Calculated values of the distance to the site's neighbours and substitution energy follow for 11 lead-doped crystals. The method is PET-OMAD-S, and the program is UPET 0.3.1.

| crystal | crystal structure | defect | mean distance to neighbours (Å) | substitution energy (eV) |
|---|---|---|---|---|
| Ta3NbC4 | Cmmm | Pb-doped, cell of 32 atoms | 2.33 | 7.4 |
| HfTiN2 | P4/mmm | Pb-doped, cell of 32 atoms | 2.40 | 7.1 |
| TaNbN2 | Pmma | Pb-doped, cell of 32 atoms | 2.39 | 6.0 |
| Zn3Al2Pt3 | Pm | Pb-doped, cell of 32 atoms | 2.95 | 2.9 |
| WMoSi3Ge | P4mm | Pb-doped, cell of 24 atoms | 2.77 | 2.9 |
| Mo | bcc | Pb-doped, cell of 32 atoms | 2.81 | 2.3 |
| Zr5Ga3O | P6_3/mcm | Pb-doped, cell of 36 atoms | 2.85 | 2.2 |
| GaSb | wurtzite | Pb-doped, cell of 36 atoms | 2.88 | 0.9 |
| Li2AlGa2Ge | Cm | Pb-doped, cell of 24 atoms | 2.86 | 0.6 |
| Mg2Cd | Cmcm | Pb-doped, cell of 36 atoms | 3.19 | 0.3 |
| In3Bi3S8 | R-3m | Pb-doped, cell of 28 atoms | 2.92 | -0.1 |

Highest value of distance to the site's neighbours: Pb-doped Mg2Cd, 3.19 Å. Lowest value: Pb-doped Ta3NbC4, 2.33 Å. The distance to the site's neighbours tends to fall as the substitution energy rises. An exception: Pb-doped Zn3Al2Pt3, with a higher substitution energy than Pb-doped Li2AlGa2Ge (2.9 eV against 0.6 eV), has a distance to the site's neighbours of 2.95 Å, which is larger than the 2.86 Å of Pb-doped Li2AlGa2Ge. The defects are neutral, and their energies refer to atoms exchanged with the pure elements.